The following table collects volume per atom and density for 12 crystals of four elements. These are calculated values, obtained with PBEsol using Quantum ESPRESSO 7.5.

| crystal | structure | volume per atom (Å³) | density (g/cm³) |
|---|---|---|---|
| ZrHfCN | P2/m | 12.05 | 10.19 |
| TiTa4NbC6 | P3m1 | 10.79 | 12.02 |
| PdRuSiGe | Pmn2_1 | 14.37 | 8.90 |
| AlGa2SbAs2 | I-4m2 | 24.59 | 4.93 |
| TaZnSbO6 | F-43m | 13.14 | 6.51 |
| Sr2VGaO6 | Fm-3m | 11.25 | 5.78 |
| In2B2AsP3 | Pmm2 | 18.09 | 4.81 |
| CsAgP2S6 | Imm2 | 28.69 | 2.87 |
| Na2YS2F | Cmmm | 21.44 | 2.81 |
| ZrHf2TiO8 | C222 | 13.34 | 6.48 |
| MgZn2CdS4 | Pm | 21.32 | 3.85 |
| NaLiGe4N6 | Cm | 11.74 | 4.77 |

There is a tendency in the table for the density to be lower where the volume per atom is larger. The tendency is not without exceptions. Compare PdRuSiGe with NaLiGe4N6: the volume per atom of PdRuSiGe, 14.37 Å³, is larger than the 11.74 Å³ of NaLiGe4N6, and yet the density of PdRuSiGe, 8.90 g/cm³, is higher than that of NaLiGe4N6, 4.77 g/cm³.

Density is the mean atomic mass divided by the volume per atom. For PdRuSiGe the volume per atom is larger than for NaLiGe4N6, but the mean atomic mass is also larger, 77.05 u against 33.71 u, and this is why PdRuSiGe ends up denser. On average, the volume per atom is 23.82 Å³ for the 3 crystals that contain sulfur and 14.37 Å³ for the rest. The volume per atom ranges from 10.79 Å³ for TiTa4NbC6 to 28.69 Å³ for CsAgP2S6.